# Films with (11-20) faces that contain arsenic: calculated surface energy, band gap and work function

I calculated surface energy, band gap and work function for 14 films with (11-20) faces that contain arsenic with PBEsol, using VASP 6.6.1. The results are collected in the table below.

| crystal | crystal structure | film | surface energy (J/m²) | band gap (eV) | work function (eV) |
|---|---|---|---|---|---|
| BeGeAsP(11-20) | R3m | 5.6 Å | 0.921 | 0.00 | 5.4 |
| AlB4As5(11-20) | R3m | 5.3 Å | 1.183 | 0.00 | 5.4 |
| Al3GaBiAs3(11-20) | R3m | 6.2 Å | 0.641 | 0.00 | 4.9 |
| InBAs2(11-20) | P3m1 | 5.6 Å | 0.270 | 0.00 | 4.9 |
| Ga2SbAs(11-20) | R3m | 6.3 Å | 0.605 | 0.00 | 4.8 |
| Fe2Ni2AsP(11-20) | R-3m | 3.7 Å | 1.546 | 0.00 | 4.6 |
| ZrAs(11-20) | P6_3/mmc | 3.8 Å | 1.288 | 0.00 | 4.6 |
| AuAsTe2(11-20) | P3m1 | 9.4 Å | 0.100 | 0.00 | 4.5 |
| Co2AsI(11-20) | P-6m2 | 7.2 Å | 0.587 | 0.00 | 4.5 |
| Ta2AsP(11-20) | P-6m2 | 6.6 Å | 2.495 | 0.00 | 4.5 |
| NbMoAs2(11-20) | P-6m2 | 4.8 Å | 1.207 | 0.00 | 4.3 |
| TaAs(11-20) | WC type | 10.1 Å | 2.276 | 0.00 | 4.3 |
| Ca2Y2As2C(11-20) | P-6m2 | 6.2 Å | 0.922 | 0.00 | 3.5 |
| EuZn2AsP(11-20) | P3m1 | 8.2 Å | 0.818 | 0.00 | 3.2 |

- The highest surface energy in the table belongs to Ta2AsP(11-20) (2.495 J/m²), the lowest to AuAsTe2(11-20) (0.100 J/m²).
- Comparing the surface energy with the work function, I find no consistent pattern.
- I obtain almost equal surface energies for BeGeAsP(11-20) and Ca2Y2As2C(11-20), 0.921 J/m² and 0.922 J/m², yet a work function of 5.4 eV for BeGeAsP(11-20) and 3.5 eV for Ca2Y2As2C(11-20).